Listed below are 7 films that contain germanium with their band gap, ionisation energy and electron affinity. All values were calculated with BLYP, using VASP. Crystal structures were relaxed with PBEsol before these calculations.

```
crystal           crystal structure                    film  band gap (eV)  ionisation energy (eV)  electron affinity (eV)
ZrGeO4(001)                  I4_1/a                   7.9 Å            3.9                    7.39                     3.5
Ge3N4(0001)                       –   8 Å, N at the surface            0.8                    5.80                     5.0
Ge15Sb2N18(0001)                  –  8 Å, Sb at the surface            0.7                    4.90                     4.2
SiGeP2(010)                      Cm                   3.5 Å            0.6                    4.76                     4.2
GeS(11-20)                      R3m                  16.9 Å            0.7                    4.36                     3.7
GeTe(11-20)                     R3m                   8.3 Å            0.6                    4.34                     3.7
SnGeSiC(11-20)                  R3m                   7.5 Å            0.2                    4.23                     4.0
```

The electron affinity ranges from 3.5 eV for ZrGeO4(001) to 5.0 eV for Ge3N4(0001). Knowing the band gap of a crystal in this table says little about its electron affinity.